Below are density of states near the Fermi level and work function of 7 films with (11-20) faces that contain nitrogen. The values come from LDA calculations run in VASP. Geometry came from a prior r2SCAN relaxation.

```
crystal        crystal structure   film  DOS within 0.2 eV of the Fermi level (states/eV per atom)  work function (eV)
NbAlN2(11-20)               R-3m  8.7 Å                                                      0.206               3.784
Ca2N(11-20)                 R-3m  8.9 Å                                                      0.356               2.524
Zr2CN(11-20)                R-3m  9.8 Å                                                      0.425               3.418
TiAlN2(11-20)               R-3m  8.7 Å                                                      0.465               4.056
ZrTiN2(11-20)              P-6m2  9.1 Å                                                      0.499               3.800
TaN(11-20)               WC type  8.8 Å                                                      0.522               4.671
MoN(11-20)               WC type  4.3 Å                                                      0.781               4.410
```

Work function ranges from 2.524 eV for Ca2N(11-20) to 4.671 eV for TaN(11-20). The table shows a tendency for work function to follow density of states near the Fermi level. Crystals with a higher density of states near the Fermi level mostly have a larger work function. An exception: Ca2N(11-20) has a higher density of states near the Fermi level than NbAlN2(11-20) (0.356 states/eV per atom, 0.206 states/eV per atom), while its work function of 2.524 eV is smaller than the 3.784 eV of NbAlN2(11-20).